For each of 12 crystals that contain copper, the table gives volume per atom and maximum zone-centre phonon frequency without LO shift. These are EAM results obtained with LAMMPS 22 Jul 2025.

```json
[
  {"crystal": "Cu5W", "structure": "P6_322", "volume per atom (Å³)": 12.51, "max. phonon at Γ, no LO shift (cm⁻¹)": 263.63},
  {"crystal": "TiCu", "structure": "P4/nmm", "volume per atom (Å³)": 14.85, "max. phonon at Γ, no LO shift (cm⁻¹)": 266.90},
  {"crystal": "Fe3Cu5", "structure": "Pmm2", "volume per atom (Å³)": 11.87, "max. phonon at Γ, no LO shift (cm⁻¹)": 279.13},
  {"crystal": "Co2Cu2Pt", "structure": "R3m", "volume per atom (Å³)": 12.09, "max. phonon at Γ, no LO shift (cm⁻¹)": 282.14},
  {"crystal": "NiCu2Pt", "structure": "Cm", "volume per atom (Å³)": 11.73, "max. phonon at Γ, no LO shift (cm⁻¹)": 285.48},
  {"crystal": "Co2NiCu2", "structure": "Imm2", "volume per atom (Å³)": 11.32, "max. phonon at Γ, no LO shift (cm⁻¹)": 289.44},
  {"crystal": "CoNi2Cu2", "structure": "I4/mmm", "volume per atom (Å³)": 11.28, "max. phonon at Γ, no LO shift (cm⁻¹)": 291.84},
  {"crystal": "AlCo3Cu4", "structure": "P3m1", "volume per atom (Å³)": 11.96, "max. phonon at Γ, no LO shift (cm⁻¹)": 302.83},
  {"crystal": "Al5Cu4Ag3", "structure": "Cmm2", "volume per atom (Å³)": 15.76, "max. phonon at Γ, no LO shift (cm⁻¹)": 304.55},
  {"crystal": "CoNi6Cu", "structure": "P4/mmm", "volume per atom (Å³)": 11.04, "max. phonon at Γ, no LO shift (cm⁻¹)": 314.86},
  {"crystal": "TaCoCu", "structure": "Imma", "volume per atom (Å³)": 13.16, "max. phonon at Γ, no LO shift (cm⁻¹)": 404.93},
  {"crystal": "Al5Cu", "structure": "Pmmn", "volume per atom (Å³)": 14.75, "max. phonon at Γ, no LO shift (cm⁻¹)": 405.98}
]
```

Sorting by maximum zone-centre phonon frequency without LO shift gives no clear pattern in volume per atom.